**Results for crystals of four elements: mean nearest-neighbour distance and formation energy**

For 16 crystals of four elements, the mean nearest-neighbour distance and formation energy were calculated in GPAW with PBE, and the table collects the results. The mean atomic mass was not a calculated result but followed from the formula. These results did not establish that all the crystals can be made, and some of them exist only on paper.

| crystal | structure | mean atomic mass (u) | mean nearest-neighbour distance (Å) | formation energy (eV/atom) |
|---|---|---|---|---|
| YAg2B2C | I4/mmm | 56 | 1.965 | −0.0862 |
| SnPbBiP | R3m | 141 | 2.804 | 0.2193 |
| Y4MgScRh2 | R-3m | 79 | 3.051 | −0.3025 |
| BaSn2PbO6 | Fm-3m | 68 | 2.244 | −1.7507 |
| ScIn3Fe2S8 | R-3m | 54 | 2.417 | −0.6970 |
| AlGaIn4As6 | C222 | 84 | 2.587 | −0.2908 |
| GaNiPtRe | F-43m | 127 | 2.651 | 0.1755 |
| Sr2NbBiO6 | P4/mmm | 57 | 2.239 | −2.2508 |
| Al2Ga2As3P | P-4m2 | 56 | 2.456 | −0.4436 |
| CuAuSnSb | P3m1 | 125 | 2.731 | −0.0862 |
| NaGaBiI | P6_3mc | 107 | 2.899 | −0.0246 |
| Ga4Sb2AsP | P3m1 | 79 | 2.532 | −0.2099 |
| W2MoSi3Ge3 | C2 | 85 | 2.620 | −0.1051 |
| V4Co4Si3Sn | P-43m | 54 | 2.367 | −0.4176 |
| ZrTiVN3 | P-3m1 | 39 | 2.143 | −1.4104 |
| Cd4Hg2Se5S | P3m1 | 106 | 2.662 | −0.4944 |

Of all entries, the formation energy was highest for SnPbBiP (0.2193 eV/atom) and lowest for Sr2NbBiO6 (−2.2508 eV/atom). Where the mean atomic mass was higher, the formation energy was usually higher too. Cd4Hg2Se5S and YAg2B2C went against this. Cd4Hg2Se5S had the higher mean atomic mass, 106 u against 56 u, but its formation energy, −0.4944 eV/atom, was lower than the −0.0862 eV/atom of YAg2B2C. YAg2B2C (56 u) and Sr2NbBiO6 (57 u) were close in mean atomic mass but far apart in formation energy, at −0.0862 eV/atom and −2.2508 eV/atom.